For 10 crystals of space group P-3m1, we calculated the minimum direct gap and effective hole mass using r2SCAN+D3(BJ) as implemented in the unnamed plane-wave code, and the results are collected here.

| crystal | minimum direct gap (eV) | hole mass (mₑ) |
|---|---|---|
| ScGaAu2Se4 | 0.43 | 0.47 |
| Zn2Al2Se5 | 1.01 | 0.59 |
| AlInCu2Se4 | 1.14 | 0.61 |
| ScGaAu2S4 | 1.28 | 0.64 |
| Al2Cd2Se5 | 1.08 | 0.73 |
| AlInCu2S4 | 1.53 | 0.75 |
| V2Pd3S8 | 1.51 | 1.11 |
| LaScAl2O6 | 4.22 | 1.73 |
| LaAl2BiO6 | 3.02 | 1.99 |
| LaLuAl2O6 | 4.41 | 2.08 |

Crystals with a larger effective hole mass tend to have a larger minimum direct gap as well. Compare Al2Cd2Se5 and AlInCu2Se4: the effective hole mass is larger for Al2Cd2Se5 (0.73 mₑ against 0.61 mₑ), while the minimum direct gap of Al2Cd2Se5 is smaller (1.08 eV against 1.14 eV). For the 3 crystals that contain lanthanum, the effective hole mass averages 1.93 mₑ. The other crystals average 0.70 mₑ. The effective hole mass is largest for LaLuAl2O6 (2.08 mₑ) and smallest for ScGaAu2Se4 (0.47 mₑ).